Calculated formation energy and effective hole mass for crystals of three elements

The table below lists the formation energy and effective hole mass of 10 crystals of three elements, all calculated with r2SCAN+rVV10 in VASP 6.6.1.

```
crystal          formation energy (eV/atom)  hole mass (mₑ)
SrPbO2 (Pmc2_1)                     -2.1692            0.39
Sn3SeS5 (P3m1)                      -0.5663            0.56
Hg2WO4 (C2/c)                       -1.5087            0.59
ScBN2 (Pmma)                        -1.0524            0.59
LiYSe2 (R-3m)                       -1.9766            0.68
LiYS2 (R-3m)                        -2.1935            0.90
AlB2N3 (Fmm2)                       -1.2374            1.10
Na4Se5S (Cm)                        -0.7860            1.15
SiPS3 (Pc)                          -0.2560            1.65
LaScO3 (P3m1)                       -3.7103            1.99
```

No crystal in the table exceeds SiPS3 in formation energy (-0.2560 eV/atom), and none falls below LaScO3 (-3.7103 eV/atom). For these crystals, the formation energy and the effective hole mass appear to vary independently of each other. Averaged over the 3 crystals that contain oxygen, the formation energy is -2.4627 eV/atom. For the remaining crystals the average is -1.1526 eV/atom.